Computed densities of states near the Fermi level of selected crystals that contain barium

The table below lists the densities of states near the Fermi level of 14 crystals that contain barium, calculated with LDA in GPAW 26.7.0. Structural relaxation had been done earlier, with PBE. The column for mean atomic mass needs no calculation, since it follows from the chemical formula.

```json
[
  {"crystal": "BaMnGe", "structure": "P4/nmm", "DOS within 0.2 eV of the Fermi level (states/eV per atom)": 0.63, "mean atomic mass (u)": 88.3},
  {"crystal": "BaZrIn3Sn3", "structure": "P4mm", "DOS within 0.2 eV of the Fermi level (states/eV per atom)": 0.61, "mean atomic mass (u)": 116.1},
  {"crystal": "BaAs2", "structure": "P6/mmm", "DOS within 0.2 eV of the Fermi level (states/eV per atom)": 0.52, "mean atomic mass (u)": 95.7},
  {"crystal": "BaLaAl2Ge2", "structure": "Pmm2", "DOS within 0.2 eV of the Fermi level (states/eV per atom)": 0.42, "mean atomic mass (u)": 79.2},
  {"crystal": "BaRu2As2", "structure": "I4/mmm", "DOS within 0.2 eV of the Fermi level (states/eV per atom)": 0.37, "mean atomic mass (u)": 97.9},
  {"crystal": "BaZn2", "structure": "Imma", "DOS within 0.2 eV of the Fermi level (states/eV per atom)": 0.68, "mean atomic mass (u)": 89.4},
  {"crystal": "Ba2TiMoO6", "structure": "Fm-3m", "DOS within 0.2 eV of the Fermi level (states/eV per atom)": 0.35, "mean atomic mass (u)": 51.4},
  {"crystal": "BaRuO3", "structure": "cubic perovskite", "DOS within 0.2 eV of the Fermi level (states/eV per atom)": 0.73, "mean atomic mass (u)": 57.3},
  {"crystal": "Ba2Hf2N3F3", "structure": "P4mm", "DOS within 0.2 eV of the Fermi level (states/eV per atom)": 0.12, "mean atomic mass (u)": 73.1},
  {"crystal": "BaSi2", "structure": "CdI2 type", "DOS within 0.2 eV of the Fermi level (states/eV per atom)": 0.34, "mean atomic mass (u)": 64.5},
  {"crystal": "BaMgGe", "structure": "P4/nmm", "DOS within 0.2 eV of the Fermi level (states/eV per atom)": 0.12, "mean atomic mass (u)": 78.1},
  {"crystal": "BaZrAl4Au4", "structure": "P4mm", "DOS within 0.2 eV of the Fermi level (states/eV per atom)": 0.52, "mean atomic mass (u)": 112.4},
  {"crystal": "Ba2CuS3", "structure": "P-6", "DOS within 0.2 eV of the Fermi level (states/eV per atom)": 1.00, "mean atomic mass (u)": 72.4},
  {"crystal": "BaRu2Bi2", "structure": "I4/mmm", "DOS within 0.2 eV of the Fermi level (states/eV per atom)": 0.41, "mean atomic mass (u)": 151.5}
]
```

For the crystals listed, the density of states near the Fermi level and the mean atomic mass appear to be unrelated in any clear way.